Computed values for crystals of space group P3m1 that contain carbon: elastic constant C13, transverse speed of sound, shear modulus and volume per atom

For 14 crystals of space group P3m1 that contain carbon, the elastic constant C13, transverse speed of sound, shear modulus and volume per atom were calculated with PET-OMAD-S using UPET, and the results are collected in the following table.

| crystal | C13 (GPa) | transverse speed of sound (km/s) | shear modulus (GPa) | volume per atom (Å³) |
|---|---|---|---|---|
| Hf2VCN2 | 164.85 | 3.678 | 158 | 10.64 |
| Si7C | 53.91 | 4.760 | 56 | 17.43 |
| Si4Ge3Pb2C3 | 45.22 | 2.858 | 49 | 18.19 |
| Ga2CS | 30.29 | 3.405 | 56 | 15.81 |
| NbGaC2 | 102.93 | 2.838 | 47 | 13.36 |
| TiNb3Si2C6 | 132.91 | 3.621 | 65 | 12.63 |
| GeSn2Pb4C | 30.42 | 1.020 | 8 | 31.38 |
| ZrTaWC3 | 213.07 | 3.655 | 163 | 11.19 |
| Ta2VMoC2 | 147.75 | 2.940 | 102 | 12.53 |
| GeSn4C | 42.92 | 1.687 | 17 | 25.68 |
| Hf2TaC2N | 171.33 | 3.467 | 166 | 11.54 |
| AlWCN | 144.85 | 2.477 | 51 | 11.72 |
| TaNb3Si2C6 | 136.55 | 3.295 | 69 | 12.78 |
| HfTa2CN2 | 218.41 | 3.071 | 138 | 10.96 |

The volume per atom ranges from 10.64 Å³ for Hf2VCN2 to 31.38 Å³ for GeSn2Pb4C. As a rule, though not without exceptions, the crystals whose elastic constant C13 is higher are those whose volume per atom is smaller. The comparison of Si4Ge3Pb2C3 with Ga2CS runs against this pattern. Although Si4Ge3Pb2C3 has a higher elastic constant C13 (45.22 GPa versus 30.29 GPa), its volume per atom of 18.19 Å³ is larger than that of Ga2CS (15.81 Å³). Calculations of this kind do not show whether all of these crystals can be made, and some of them exist only on paper.